For 14 crystals of space group I-4m2, the band gap, density and volume per atom were calculated at the PBEsol+D3(BJ) level in GPAW 26.7.0. The results are tabulated below. The mean atomic mass listed was obtained from the formula of each crystal.

| crystal | band gap (eV) | density (g/cm³) | mean atomic mass (u) | volume per atom (Å³) |
|---|---|---|---|---|
| Al3AsP2 | 1.31 | 2.90 | 36.3 | 20.79 |
| Al2GaP3 | 1.43 | 2.98 | 36.1 | 20.08 |
| Al2BAsP2 | 0.50 | 3.17 | 33.6 | 17.58 |
| Al2GaAsP2 | 1.37 | 3.46 | 43.4 | 20.82 |
| Al2InAsP2 | 1.37 | 3.80 | 50.9 | 22.24 |
| Al2InAs2P | 1.24 | 4.20 | 58.3 | 23.01 |
| Al3Sb2As | 0.94 | 4.22 | 66.6 | 26.17 |
| Al2GaAs3 | 1.30 | 4.31 | 58.1 | 22.37 |
| AlGa2As2P | 1.35 | 4.45 | 57.9 | 21.60 |
| Al2InAs3 | 1.17 | 4.57 | 65.6 | 23.85 |
| AlGa2As3 | 1.00 | 4.84 | 65.2 | 22.38 |
| AlGa2As2N | 0.00 | 5.03 | 55.0 | 18.18 |
| Mg2HgTe2Se | 0.88 | 5.39 | 97.2 | 29.98 |
| Zn2HgTe2Se | 0.32 | 6.83 | 110.9 | 26.98 |

As a rule, where the mean atomic mass was higher, the density was higher too. Al3Sb2As and AlGa2As2N went against this trend. Al3Sb2As had the higher mean atomic mass of the two (66.6 u against 55.0 u), yet its density was lower: 4.22 g/cm³ against 5.03 g/cm³. Al3Sb2As was the less dense of the two even though its atoms were heavier. Each atom took up more room, 26.17 Å³ against 18.18 Å³ for AlGa2As2N, and since density is mean atomic mass over volume per atom, this accounted for the difference. The PBEsol+D3(BJ) band gaps were expected to be somewhat smaller than measured ones, as is usual for this method.